We calculated distance to the site's neighbours and change in volume per atom for 16 bismuth-doped crystals. The runs used PBE in the unnamed plane-wave code. Results are in the table.

```
crystal      crystal structure                      defect  mean distance to neighbours (Å)  change in volume (%)
Si5Sn2Pb                    Cm  Bi-doped, cell of 32 atoms                             2.77                 0.178
SnPb4Te2Se3                 Cm  Bi-doped, cell of 30 atoms                             3.24                 0.330
Mg4Te3S                   P3m1  Bi-doped, cell of 32 atoms                             2.87                 0.502
Mg2Hg2TeSe3               P3m1  Bi-doped, cell of 32 atoms                             2.86                 0.554
Si3Ge5                    P3m1  Bi-doped, cell of 72 atoms                             2.70                 1.269
Si3Ge3Sn2                   Cm  Bi-doped, cell of 32 atoms                             2.76                 1.346
SiGe                  wurtzite  Bi-doped, cell of 48 atoms                             2.68                 1.616
ZrCo6Ge6                P6/mmm  Bi-doped, cell of 39 atoms                             2.58                 2.352
Ta2SiGe                   Imm2  Bi-doped, cell of 32 atoms                             2.99                 2.371
SiGe3Sn2N8                R-3m  Bi-doped, cell of 28 atoms                             2.18                 2.517
Zn2SiGeAs4                 I-4  Bi-doped, cell of 32 atoms                             2.78                 2.807
HfO2                    P2_1/c  Bi-doped, cell of 24 atoms                             2.29                 3.139
HfSn3S8                   R-3m  Bi-doped, cell of 48 atoms                             2.61                 3.149
In2Ge2O7                 Fd-3m  Bi-doped, cell of 44 atoms                             2.23                 4.305
Ba2TiRuO6               P4/mmm  Bi-doped, cell of 40 atoms                             2.23                 5.725
TiH2                  fluorite  Bi-doped, cell of 24 atoms                             2.48                 9.478
```

The change in volume per atom of Bi-doped TiH2 is the largest in the set (9.478 %). The change in volume per atom of Bi-doped Si5Sn2Pb is the smallest (0.178 %). In most cases, a larger distance to the site's neighbours goes with a smaller change in volume per atom.

An exception: Bi-doped Ta2SiGe has a larger distance to the site's neighbours than Bi-doped Si5Sn2Pb (2.99 Å, 2.77 Å), but a larger change in volume per atom (2.371 %, 0.178 %). Compare also Bi-doped Zn2SiGeAs4 with Bi-doped SiGe. The distance to the site's neighbours is larger for Bi-doped Zn2SiGeAs4 (2.78 Å) than for Bi-doped SiGe (2.68 Å). The change in volume per atom does not follow. It is larger for Bi-doped Zn2SiGeAs4 (2.807 %) than for Bi-doped SiGe (1.616 %). Mean change in volume per atom: 0.462 % for the 3 crystals that contain tellurium, 3.096 % for the rest.